Mean nearest-neighbour distance and formation energy across crystals of four elements

What this table holds is the mean nearest-neighbour distance and formation energy of 16 crystals of four elements. None of it is measured: every value comes from PBEsol calculations run in Quantum ESPRESSO 7.5.

```
crystal      structure  mean nearest-neighbour distance (Å)  formation energy (eV/atom)
HfAlTlBi2        P-4m2                               2.9885                        0.15
ZnCdHgTe3         Imm2                               2.7309                       −0.28
TiTa2Al8Mo        Imm2                               2.6773                       −0.26
ZrHfSi2Ge2          C2                               2.6702                       −0.60
Ga2In3Sb4As        R3m                               2.6564                       −0.10
ZnCd2HgSe4       P-4m2                               2.5715                       −0.48
Ga2In4As3P3       P3m1                               2.4817                       −0.22
BaFe2AsP          I4mm                               2.4281                       −0.74
MgZn2Se2S         Imm2                               2.4109                       −0.89
YScInN3          P-3m1                               2.3082                       −1.24
Sc4GaInN6           Pm                               2.1968                       −1.36
Ti4Ru2C3N3          Pm                               2.0537                       −0.72
Li2HSeCl          Imma                               2.0126                       −1.08
Y2AlGa3N6           Cm                               1.9743                       −0.97
TiNbV2O8          Pmmm                               1.9502                       −2.66
Al4CoCuO8        F-43m                               1.9161                       −2.37
```

HfAlTlBi2 comes out with the highest formation energy in the table, 0.15 eV/atom, while TiNbV2O8 has the lowest, −2.66 eV/atom. There is a tendency here: where the mean nearest-neighbour distance is larger, the formation energy is usually higher too. Compare ZnCdHgTe3 with Ga2In3Sb4As. The mean nearest-neighbour distance is larger for ZnCdHgTe3 (2.7309 Å against 2.6564 Å), but the formation energy of ZnCdHgTe3 is lower (−0.28 eV/atom against −0.10 eV/atom). Likewise, if you compare ZrHfSi2Ge2 with Ga2In4As3P3, you find that the mean nearest-neighbour distance of ZrHfSi2Ge2 is larger, at 2.6702 Å versus 2.4817 Å, but the formation energy of ZrHfSi2Ge2 (−0.60 eV/atom) is lower than that of Ga2In4As3P3 (−0.22 eV/atom). Y2AlGa3N6 and TiNbV2O8 have nearly the same mean nearest-neighbour distance, 1.9743 Å and 1.9502 Å, yet their formation energies are clearly apart, at −0.97 eV/atom and −2.66 eV/atom.

Calculations like these can't show whether every one of these crystals can be made, and some are known only on paper.